Crystals of three elements compared by maximum atomic spin moment, formation energy and volume per atom

For 11 crystals of three elements, the maximum atomic spin moment, formation energy and volume per atom were calculated with PBE, using VASP 6.6.1, and the results are collected in the following table. It should be kept in mind that the mean atomic mass is determined by the formula, not by the calculations.

```
crystal             max. spin moment of an atom (μB)  formation energy (eV/atom)  mean atomic mass (u)  volume per atom (Å³)
Cs3CoGe4 (Pmmn)                                 0.88                       -0.06                  93.5                  36.4
CaIn4Ni (Cmcm)                                  0.00                       -0.30                  93.0                  23.1
LaFeB2 (P4_1)                                   1.17                       -0.12                  54.1                  15.3
Cd4Co6B (P6_3/mmc)                              1.15                        0.17                  74.0                  14.7
LuAl2Ni3 (P6/mmm)                               0.00                       -0.60                  67.5                  14.6
LuV6Si6 (P6/mmm)                                0.00                       -0.51                  49.9                  14.5
V6Mn7Ga13 (R-3m)                                1.64                       -0.14                  61.4                  14.1
YAl2Co9 (I4_1/amd)                              1.30                       -0.19                  56.1                  12.7
FeRhSi (Pnma)                                   2.30                       -0.49                  62.3                  12.6
Fe3Os9B5 (Amm2)                                 2.48                        0.02                 113.7                  11.7
Fe14CoNi (Pm-3m)                                2.51                       -0.01                  56.2                  11.5
```

A similar volume per atom does not guarantee a similar maximum atomic spin moment: Cd4Co6B and LuV6Si6, at 14.7 Å³ and 14.5 Å³, have a maximum atomic spin moment of 1.15 μB and 0.00 μB respectively. In general, the maximum atomic spin moment decreases as the volume per atom increases, although the correspondence is not strict. One departure concerns LaFeB2 and LuV6Si6. With a volume per atom of 15.3 Å³, LaFeB2 exceeds LuV6Si6 (14.5 Å³), while its maximum atomic spin moment, at 1.17 μB, is larger than that of LuV6Si6, at 0.00 μB. Of the crystals in the table, 4 contain iron. Their mean maximum atomic spin moment is 2.11 μB, while that of the remaining crystals is 0.71 μB.